Crystals that contain barium: minimum direct gaps

For 20 crystals that contain barium I ran AM05 calculations in Quantum ESPRESSO. The table shows the resulting minimum direct gaps. I took the crystal structures from an earlier relaxation with PBEsol and did not relax them again. The average atomic mass is fixed by the formula, so it doesn't depend on the calculations.

\begin{tabular}{lrrr}
\hline
crystal & structure & mean atomic mass (u) & minimum direct gap (eV) \\
\hline
Ba5In4Te4S7 & Imm2 & 94.0 & 1.3 \\
Ba2TaBiO6 & Fm-3m & 76.1 & 2.5 \\
Ba2TaBiO6 & C2/m & 76.1 & 2.5 \\
Ba2TaBiO6 & Pmm2 & 76.1 & 2.3 \\
Ba2LaTaO6 & Pmm2 & 69.1 & 3.4 \\
BaSrHf2O6 & P4/mmm & 67.8 & 3.9 \\
Ba2NbBiO6 & Pmm2 & 67.3 & 2.3 \\
Ba2ScTaO6 & Pmm2 & 59.7 & 1.3 \\
Ba2SrSn3O9 & Cmmm & 57.5 & 1.1 \\
Ba2TiSnO6 & Amm2 & 53.7 & 2.6 \\
Ba2TiSnO6 & P4/mmm & 53.7 & 2.1 \\
BaTi2PbO6 & Amm2 & 53.6 & 2.4 \\
Ba3Ti2SnO9 & Pmm2 & 51.4 & 2.7 \\
Ba3ZrTi2O9 & P4mm & 49.5 & 2.1 \\
Ba2YTaF12 & C222 & 48.3 & 4.8 \\
BaHfAl2O6 & R32 & 46.6 & 3.3 \\
BaAl2SnO6 & R32 & 40.6 & 0.3 \\
BaZrAl2O6 & R32 & 37.9 & 3.1 \\
BaCa2Ti3O9 & Cmmm & 33.7 & 2.1 \\
BaTiAl2O6 & R32 & 33.5 & 1.7 \\
\hline
\end{tabular}

As far as I can tell, the mean atomic mass doesn't follow the minimum direct gap here, in either direction. The minimum direct gap ranges from 0.3 eV for BaAl2SnO6 up to 4.8 eV for Ba2YTaF12. In the series BaTiAl2O6 1.7 eV, BaZrAl2O6 3.1 eV, BaHfAl2O6 3.3 eV, where only one element changes down a group, the minimum direct gap increases each time.